Calculations with r2SCAN in VASP gave minimum direct gaps for 9 crystals of space group P6_3/mmc, as tabulated below. The calculations used structures previously relaxed with PBEsol. The mean atomic mass is not a calculated result. It follows from the formula.

| crystal | minimum direct gap (eV) | mean atomic mass (u) |
|---|---|---|
| AlInS3 | 1.838 | 47.60 |
| GaAgO2 | 2.353 | 52.40 |
| AlInO3 | 3.319 | 37.96 |
| AlCuO2 | 2.884 | 30.63 |
| AlInSe3 | 0.385 | 75.74 |
| LiInO2 | 2.434 | 38.44 |
| HgP2 | 0.333 | 87.51 |
| Zn2Ga2O5 | 1.658 | 38.91 |
| Li3P | 2.525 | 12.95 |

At the top of the minimum direct gap range is AlInO3 with 3.319 eV. At the bottom is HgP2 with 0.333 eV. Minimum direct gap generally runs against mean atomic mass: crystals whose mean atomic mass is higher mostly have a smaller minimum direct gap. GaAgO2 and Zn2Ga2O5 run against this tendency. GaAgO2 has the higher mean atomic mass, 52.40 u against 38.91 u, yet its minimum direct gap is larger: 2.353 eV against 1.658 eV. AlInO3 and Li3P also break the tendency. AlInO3 has the higher mean atomic mass of the two, 37.96 u against 12.95 u, but its minimum direct gap of 3.319 eV is larger than the 2.525 eV of Li3P.